Listed here are 11 crystals of three elements with their Debye temperature, formation energy and Young's modulus. These are calculated values, obtained with MACE-MPA-0 in MACE 0.3.16, not measurements. The mean atomic mass is given from the formula of each crystal. No calculation of the structure enters it.

| crystal | structure | mean atomic mass (u) | elastic Debye temperature (K) | formation energy (eV/atom) | Young's modulus (GPa) |
|---|---|---|---|---|---|
| Co3Ni3Pt2 | C2/m | 93 | 425.2 | −0.03 | 281.36 |
| HfTaSi4 | C2/m | 79 | 469.0 | −0.46 | 262.17 |
| Mn3GaCo4 | I4/mmm | 59 | 509.0 | −0.14 | 255.24 |
| CdSnO3 | Pca2_1 | 56 | 393.0 | −1.49 | 145.60 |
| Ni2PdSn4 | P1 | 100 | 264.4 | −0.31 | 102.52 |
| GeSn3C2 | Imm2 | 75 | 290.3 | 0.61 | 92.90 |
| GePb6C5 | P31m | 115 | 229.7 | 1.26 | 85.63 |
| GdPtSn2 | P4/mmm | 147 | 199.8 | −0.62 | 82.51 |
| Pd2TeSe3 | P2_1 | 96 | 207.2 | −0.29 | 59.08 |
| ZnCoTe2 | P-4m2 | 95 | 206.3 | −0.12 | 52.33 |
| MnCdTe2 | P-4m2 | 106 | 163.2 | −0.32 | 34.42 |

- Broadly, the Debye temperature follows the Young's modulus: a higher Young's modulus mostly goes with a higher Debye temperature.
- Co3Ni3Pt2 and Mn3GaCo4 show an exception. The Young's modulus is higher for Co3Ni3Pt2 (281.36 GPa, against 255.24 GPa for Mn3GaCo4), yet the Debye temperature of Co3Ni3Pt2 is lower: 425.2 K against 509.0 K.
- Among these crystals the Debye temperature is highest for Mn3GaCo4 and lowest for MnCdTe2, with values of 509.0 K and 163.2 K.